In this example, GPAW 26.7.0 and PBE were used to calculate the minimum direct gaps for 9 crystals that contain lead, and the results are collected in the table below. One detail to keep in mind is that the crystal structures were relaxed with PBEsol before these calculations were made. Strictly speaking, the mean atomic mass is not a result of these calculations but a value that follows from the formula.

```
crystal              mean atomic mass (u)  minimum direct gap (eV)
SrHf2PbO6 (Fm-3m)                   74.78                    3.261
TiSnPb2O6 (Fm-3m)                   67.70                    2.620
SrZrSnPbO6 (P4/mmm)                 60.07                    2.420
ZnPb3Se4 (P3m1)                    125.36                    1.271
MgPb2S3 (Pmn2_1)                    89.15                    0.942
Cs2SnPbBr5Cl (Amm2)                102.67                    0.841
GePbTeS (R3m)                      109.87                    0.459
Pb4TeSe2S (Cm)                     143.30                    0.362
Pb2SeS (P2/m)                      131.36                    0.195
```

Next, compare mean atomic mass and minimum direct gap. In this table, a higher mean atomic mass usually goes along with a smaller minimum direct gap. Not every pair follows it. Compare SrHf2PbO6 and SrZrSnPbO6: the mean atomic mass of SrHf2PbO6 is 74.78 u, that of SrZrSnPbO6 is 60.07 u, but for the minimum direct gap we find 3.261 eV for SrHf2PbO6 and 2.420 eV for SrZrSnPbO6, so the minimum direct gap of SrHf2PbO6 is larger. Looking down the column, SrHf2PbO6 has the largest minimum direct gap in the table (3.261 eV), while Pb2SeS has the smallest (0.195 eV).